# Point defects in crystals that contain magnesium: calculated distance to the site's neighbours and maximum gap near the Fermi level

Using SIESTA 5.4.2 with PBE+D3(BJ), we obtained the distance to the site's neighbours and maximum gap near the Fermi level of 6 point defects in crystals that contain magnesium, listed below.

```
crystal   crystal structure                      defect  mean distance to neighbours (Å)  max. gap near the Fermi level (eV)
MgZn3Te4              P-43m                    16.7% Ga                             2.79                                0.55
Mg3Zn5O8               Imm2  Bi-doped, cell of 32 atoms                             2.29                                1.79
MgCl2             CdI2 type  Na-doped, cell of 27 atoms                             2.68                                5.41
MgHgTeSe                R3m                    14.3% In                             2.81                                0.38
Mg3ZnO4               Pm-3m  Al-doped, cell of 32 atoms                             1.96                                2.12
MgZn5O6                P31m  Cl-doped, cell of 36 atoms                             2.42                                1.35
```

At the two ends of the maximum gap near the Fermi level range sit Na-doped MgCl2, with 5.41 eV, and MgHgTeSe with 14.3% In, with 0.38 eV. As a general tendency, the distance to the site's neighbours is smaller in crystals whose maximum gap near the Fermi level is larger. The trend does not hold for Na-doped MgCl2 and Bi-doped Mg3Zn5O8. Although Na-doped MgCl2 has the larger maximum gap near the Fermi level (5.41 eV versus 1.79 eV), its distance to the site's neighbours of 2.68 Å is larger than the 2.29 Å of Bi-doped Mg3Zn5O8.